### Band gap and volume per atom of crystals with the antifluorite structure

This table collects band gap and volume per atom for 10 crystals with the antifluorite structure, each calculated with PBEsol in the unnamed plane-wave code.

| crystal | band gap (eV) | volume per atom (Å³) |
|---|---|---|
| Al2Au | 0.00 | 18.01 |
| Al2Pt | 0.00 | 17.09 |
| In2O | 0.00 | 20.44 |
| Tl2O | 0.00 | 22.17 |
| Mg2Sn | 0.00 | 25.59 |
| Mg2Ge | 0.08 | 21.48 |
| Mg2Si | 0.11 | 21.10 |
| Mg2C | 0.68 | 13.28 |
| Be2C | 1.08 | 6.68 |
| Li2O | 4.89 | 8.01 |

As a rule, the entries with a larger band gap are those with a smaller volume per atom. Mg2Ge and Al2Au go against this: Mg2Ge has the larger band gap of the two (0.08 eV against 0.00 eV), yet its volume per atom is larger, 21.48 Å³ against 18.01 Å³. The band gap decreases step by step along Mg2C 0.68 eV, Mg2Si 0.11 eV, Mg2Ge 0.08 eV, Mg2Sn 0.00 eV, in which a single element moves down its group. A mean band gap of 1.63 eV holds for the 3 crystals that contain oxygen, against 0.28 eV for the rest.